The following table holds calculated values of the density of states near the Fermi level and work function for 8 films that contain titanium. The calculations were done with PBEsol in the unnamed plane-wave code.

```
crystal            crystal structure                    film  DOS within 0.2 eV of the Fermi level (states/eV per atom)  work function (eV)
Ti3Mo3P2N4(10-10)                  –   7 Å, P at the surface                                                       0.65                5.01
TiSiGe(110)                     Fdd2                   6.4 Å                                                       0.66                4.29
TiTaSi4(110)                    F222                   8.3 Å                                                       0.54                4.29
TiMnSb2(11-20)                     –  8 Å, Ti at the surface                                                       0.84                4.15
ZrTiSi2Ge2(100)                   C2                  10.9 Å                                                       0.49                4.08
Ti10Ta5Bi3P2(110)                  –  12 Å, P at the surface                                                       0.92                4.08
TiNiSi(001)                     Pnma                   7.0 Å                                                       1.03                4.03
Ti2GaC(10-10)               P6_3/mmc                  13.2 Å                                                       0.54                3.81
```

No clear relation between the work function and the density of states near the Fermi level can be seen in this table. The work function is largest for Ti3Mo3P2N4(10-10) (5.01 eV) and smallest for Ti2GaC(10-10) (3.81 eV).